### Crystals of space group Imma compared by Young's modulus, mean nearest-neighbour distance, formation energy and Debye temperature

This entry covers 17 crystals of space group Imma. Their Young's modulus, mean nearest-neighbour distance, formation energy and Debye temperature come from SevenNet-0 calculations run in SevenNet.

```
crystal     Young's modulus (GPa)  mean nearest-neighbour distance (Å)  formation energy (eV/atom)  elastic Debye temperature (K)
MgZnGeO4                    192.7                               1.8904                      -1.957                            578
YAlO3                       224.2                               1.9780                      -3.324                            620
ScZnGaO4                    159.6                               2.0335                      -2.345                            512
BaZrTi2O7                   179.2                               2.0370                      -3.034                            518
MgZnSnO4                    130.6                               2.0469                      -1.906                            441
CaTa2SnO7                   202.9                               2.0781                      -2.670                            469
Sn2BiSbO7                   172.2                               2.1453                      -1.467                            412
LaLuO3                      161.7                               2.2294                      -3.575                            375
SrPbO3                      110.6                               2.2633                      -1.757                            319
Ba2ZrHfSO5                  186.7                               2.2987                      -3.049                            434
BaPbO3                       79.3                               2.3101                      -1.748                            253
TiSnS4                       45.0                               2.4731                      -0.845                            258
LiCuPd                       82.8                               2.6048                      -0.257                            295
LiCuPt                      104.7                               2.6118                      -0.366                            272
BaPdS2                       49.0                               2.6199                      -1.036                            213
MnCo2Sn3                     98.5                               2.6257                      -0.101                            270
LiCuAg                       58.5                               2.6562                      -0.065                            251
```

A larger mean nearest-neighbour distance tends to come with a lower Debye temperature in this table. It does not hold for LiCuPt and BaPbO3. Here the crystal with the larger mean nearest-neighbour distance, LiCuPt (2.6118 Å against 2.3101 Å), is also the one whose Debye temperature is higher (272 K against 253 K). On average, the Debye temperature comes to 448 K for the 11 crystals that contain oxygen and to 260 K for the remaining ones.